### Table of calculated substitution energy, distance to the site's neighbours and change in volume per atom: antimony-doped crystals that contain tin

The following table gives the substitution energy, distance to the site's neighbours and change in volume per atom of 15 antimony-doped crystals that contain tin, as calculated in VASP with r2SCAN.

| crystal | crystal structure | defect | substitution energy (eV) | mean distance to neighbours (Å) | change in volume (%) |
|---|---|---|---|---|---|
| Nb3Sn | Pm-3n | Sb-doped, cell of 32 atoms | −0.538 | 2.9510 | −0.165 |
| HfNiSn | half-Heusler | Sb-doped, cell of 24 atoms | −0.050 | 2.6100 | −0.127 |
| Ge4SnC | P3m1 | Sb-doped, cell of 24 atoms | 0.107 | 2.5965 | 1.139 |
| SiGeSn2 | R3m | Sb-doped, cell of 28 atoms | 0.148 | 2.7443 | 0.231 |
| MgCu4Sn | F-43m | Sb-doped, cell of 24 atoms | 0.294 | 2.9522 | 0.478 |
| PtSn2 | fluorite | Sb-doped, cell of 24 atoms | 0.449 | 2.8301 | 0.286 |
| Si3Sn | P3m1 | Sb-doped, cell of 36 atoms | 0.513 | 2.5774 | −0.193 |
| ZrSnSe2S2 | Cc | Sb-doped, cell of 24 atoms | 0.588 | 2.6795 | 0.285 |
| Sn3PbTe4 | Cmmm | Sb-doped, cell of 32 atoms | 0.922 | 3.1032 | −1.013 |
| Si11Sn | P3m1 | Sb-doped, cell of 48 atoms | 0.998 | 2.5785 | 0.979 |
| CdCu2SnSe4 | I-42m | Sb-doped, cell of 32 atoms | 1.203 | 2.6797 | 0.700 |
| Si3Ge2Sn2C3 | P3m1 | Sb-doped, cell of 30 atoms | 1.597 | 2.2039 | 0.635 |
| Si5Ge2SnC4 | R3 | Sb-doped, cell of 24 atoms | 1.901 | 2.5029 | 3.588 |
| SiGeSn2O8 | Cmmm | Sb-doped, cell of 48 atoms | 1.921 | 2.0406 | 2.506 |
| SiGe2SnO8 | Imm2 | Sb-doped, cell of 36 atoms | 2.638 | 2.0383 | 3.543 |

Of the crystals in the table, Sb-doped Sn3PbTe4 has the largest distance to the site's neighbours, at 3.1032 Å, and Sb-doped SiGe2SnO8 has the smallest, at 2.0383 Å. The distance to the site's neighbours and the change in volume per atom mostly move in opposite directions. A crystal with a larger distance to the site's neighbours usually has a smaller change in volume per atom. One exception: Sb-doped MgCu4Sn has a larger distance to the site's neighbours than Sb-doped Si3Sn (2.9522 Å against 2.5774 Å), while the change in volume per atom of Sb-doped MgCu4Sn is larger (0.478 % against −0.193 %). In the comparison of Sb-doped Ge4SnC with Sb-doped Si3Ge2Sn2C3, the tendency is broken as well. The distance to the site's neighbours is 2.5965 Å for Sb-doped Ge4SnC and 2.2039 Å for Sb-doped Si3Ge2Sn2C3, so Sb-doped Ge4SnC has the larger distance to the site's neighbours. The change in volume per atom of Sb-doped Ge4SnC is still larger, with 1.139 % against 0.635 %. Of the crystals in the table, 6 contain germanium. Their mean distance to the site's neighbours is 2.3544 Å, while the remaining crystals average 2.7735 Å.

Defect energies are for neutral defects, with atoms exchanged with the pure elements.